Listed below are the calculated elastic constant C44, Young's modulus, elastic constant C12 and elastic constant C11 of 11 crystals with the Heusler structure. The calculations were done with r2SCAN in VASP 6.6.1.

| crystal | C44 (GPa) | Young's modulus (GPa) | C12 (GPa) | C11 (GPa) |
|---|---|---|---|---|
| VAlFe2 | 160.56 | 398.50 | 129 | 462 |
| NbAlRu2 | 129.13 | 340.83 | 155 | 438 |
| TiAlRu2 | 99.14 | 263.31 | 158 | 365 |
| Al2NiRu | 128.59 | 257.06 | 154 | 292 |
| ZrGaCo2 | 91.22 | 209.98 | 127 | 262 |
| MnNi2Si | 92.20 | 129.11 | 184 | 216 |
| MgAlAg2 | 67.21 | 99.70 | 82 | 113 |
| MnNi2Sb | 78.50 | 85.24 | 145 | 156 |
| MgCdAg2 | 55.29 | 67.62 | 77 | 90 |
| LaCdHg2 | 19.26 | 47.40 | 53 | 83 |
| LaAlHg2 | 0.95 | 8.41 | 58 | 77 |

Among the crystals in the table, MnNi2Si has the highest elastic constant C12 (184 GPa) and LaCdHg2 has the lowest elastic constant C12 (53 GPa). In most cases, a higher elastic constant C44 goes together with a higher elastic constant C12.

A comparison of VAlFe2 with MnNi2Si runs against this tendency: VAlFe2 has a higher elastic constant C44 (160.56 GPa against 92.20 GPa), and yet its elastic constant C12, 129 GPa, is lower than the 184 GPa of MnNi2Si. The elastic constant C44 hardly distinguishes ZrGaCo2 (91.22 GPa) from MnNi2Si (92.20 GPa), but the elastic constant C12 does: 127 GPa against 184 GPa. Averaged over the 3 crystals that contain nickel, the elastic constant C12 is 161 GPa. For the others, the mean is 105 GPa.